This entry collects outward shift of the neighbours, maximum shift of a host atom, density of states near the Fermi level and defect formation energy of 14 point defects in crystals that contain ruthenium. We calculated everything with r2SCAN, using the unnamed code.

```
crystal      crystal structure                                                     defect  mean outward shift of neighbours (Å)  max. shift of a host atom (Å)  DOS within 0.4 eV of the Fermi level (states/eV per atom)  defect formation energy (eV)
Al7AgPt5Ru2                R3m                 Pt vacancy (site 5 of 5), cell of 44 atoms                                   0.0                            1.7                                                      0.448                         2.905
ThRu3B2                 P6/mmm                         Ru-on-B antisite, cell of 36 atoms                                   0.2                            0.5                                                      0.584                         4.104
TiNbRu2O8                 Cmmm  O vacancy (next to 1 Nb, 1 Ru and 1 Ti), cell of 23 atoms                                   0.0                            0.4                                                      0.329                         4.369
RuWO4                  P-42_1m         O vacancy (next to 1 Ru and 2 W), cell of 23 atoms                                  -0.2                            0.4                                                      0.205                         4.785
ThRu2B2                   Fddd                                B vacancy, cell of 29 atoms                                  -0.2                            0.3                                                      0.377                         2.520
CaRuPb2O6                  R-3                        Ca-on-Pb antisite, cell of 30 atoms                                   0.0                            0.1                                                      0.198                        -4.011
RuWN                    P4/nmm                                N vacancy, cell of 23 atoms                                   0.0                            0.1                                                      0.665                         0.581
ZrRu                 CsCl type                        Zr-on-Ru antisite, cell of 32 atoms                                   0.1                            0.1                                                      0.455                         1.307
RuW                    WC type                               Ru vacancy, cell of 35 atoms                                   0.0                            0.1                                                      0.826                         3.024
Ru3Mo                 P6_3/mmc                               Ru vacancy, cell of 23 atoms                                   0.0                            0.0                                                      0.956                         2.625
BaCuRuAs2                I-4m2                        Ru-on-Cu antisite, cell of 25 atoms                                   0.0                            0.0                                                      0.644                        -1.010
Nb7Ru                   I4/mmm                               Ru vacancy, cell of 31 atoms                                   0.0                            0.0                                                      0.930                         3.115
RhRu11                    Amm2                 Ru vacancy (site 8 of 8), cell of 35 atoms                                   0.0                            0.0                                                      0.867                         3.001
AlRu                 CsCl type                        Ru-on-Al antisite, cell of 32 atoms                                   0.0                            0.0                                                      0.765                         1.191
```

- In most cases the crystal with the larger maximum shift of a host atom has the lower density of states near the Fermi level.
- Compare the Ru-on-B antisite in ThRu3B2 with the Ca-on-Pb antisite in CaRuPb2O6: maximum shift of a host atom is 0.5 Å and 0.1 Å, density of states near the Fermi level is 0.584 states/eV per atom and 0.198 states/eV per atom. So the Ru-on-B antisite in ThRu3B2 has the larger maximum shift of a host atom but the higher density of states near the Fermi level.
- On average, the density of states near the Fermi level is 0.244 states/eV per atom for the 3 crystals that contain oxygen and 0.683 states/eV per atom for the others.
- The density of states near the Fermi level runs from 0.198 states/eV per atom for the Ca-on-Pb antisite in CaRuPb2O6 up to 0.956 states/eV per atom for the Ru vacancy in Ru3Mo.

We treat the defects as neutral and give their energies for exchange of atoms with the pure elements.